Using CP2K at the PBE level, we obtained the minimum direct gap, electron affinity and ionisation energy of 6 films with (11-20) faces that contain oxygen, as listed below.

| crystal | crystal structure | film | minimum direct gap (eV) | electron affinity (eV) | ionisation energy (eV) |
|---|---|---|---|---|---|
| Mg3SeO2(11-20) | P-3m1 | 6.6 Å | 0.6 | 3.8 | 4.42 |
| AlGaO3(11-20) | R3c | 4.9 Å | 1.9 | 4.9 | 6.80 |
| InGaZnO4(11-20) | R3m | 6.7 Å | 1.6 | 4.9 | 6.39 |
| CuScO2(11-20) | P6_3/mmc | 4.9 Å | 2.0 | 2.2 | 4.20 |
| LaCuO2(11-20) | R-3m | 5.7 Å | 1.9 | 1.6 | 3.37 |
| Ba2SO(11-20) | P3m1 | 4.6 Å | 2.1 | 1.5 | 3.64 |

There is a clear tendency for the ionisation energy to be higher in crystals whose electron affinity is larger. Exceptions do occur. LaCuO2(11-20) has a larger electron affinity than Ba2SO(11-20) (1.6 eV against 1.5 eV), yet its ionisation energy is lower (3.37 eV against 3.64 eV). AlGaO3(11-20) shows the highest ionisation energy in the set, 6.80 eV, and LaCuO2(11-20) the lowest, 3.37 eV.